**Results for point defects in crystals that contain carbon: change in volume per atom, density of states near the Fermi level and distance to the site's neighbours**

Calculated change in volume per atom, density of states near the Fermi level and distance to the site's neighbours (method HSE06, code unnamed) are tabulated for 15 point defects in crystals that contain carbon.

| crystal | crystal structure | defect | change in volume (%) | DOS within 0.4 eV of the Fermi level (states/eV per atom) | mean distance to neighbours (Å) |
|---|---|---|---|---|---|
| Y8C3N | R-3m | 3.12% Hf | -1.029 | 0.50 | 2.2131 |
| Sc2C | CdI2 type | Mg-doped, cell of 27 atoms | -0.296 | 0.49 | 2.3392 |
| W2C | P-31m | Mo-doped, cell of 27 atoms | -0.054 | 0.45 | 2.1025 |
| Y3SnC | Pm-3m | O-doped, cell of 35 atoms | -1.095 | 0.43 | 2.4459 |
| GaMo2C | P6_3/mmc | Cd-doped, cell of 32 atoms | 1.015 | 0.42 | 2.9517 |
| Hf8CN4 | R-3m | As-doped, cell of 26 atoms | 4.518 | 0.35 | 2.4700 |
| Ti8C5 | R-3m | 12.5% Zr | 4.108 | 0.34 | 2.2606 |
| Ta2GaC | P6_3/mmc | Pb-doped, cell of 32 atoms | 1.691 | 0.31 | 3.0077 |
| TaC | rock salt | 12.5% Al | -1.482 | 0.25 | 2.1745 |
| Ta4AlC3 | P6_3/mmc | 4.17% Ti | -0.479 | 0.25 | 2.1936 |
| Ti5Al2C3 | R-3m | Sn-doped, cell of 40 atoms | 0.566 | 0.24 | 2.9850 |
| HfC | rock salt | 6.25% F | 0.519 | 0.15 | 2.4535 |
| TiC | rock salt | Si-doped, cell of 54 atoms | 2.024 | 0.11 | 2.3250 |
| Si6GeC | R3m | Ga-doped, cell of 32 atoms | -0.197 | 0.10 | 2.2988 |
| B13C2 | R-3m | 7.69% N | -4.446 | 0.06 | 1.7968 |

The distance to the site's neighbours does not follow the density of states near the Fermi level in any clear way. In the table, B13C2 with 7.69% N has the lowest density of states near the Fermi level, 0.06 states/eV per atom, and Y8C3N with 3.12% Hf the highest, 0.50 states/eV per atom.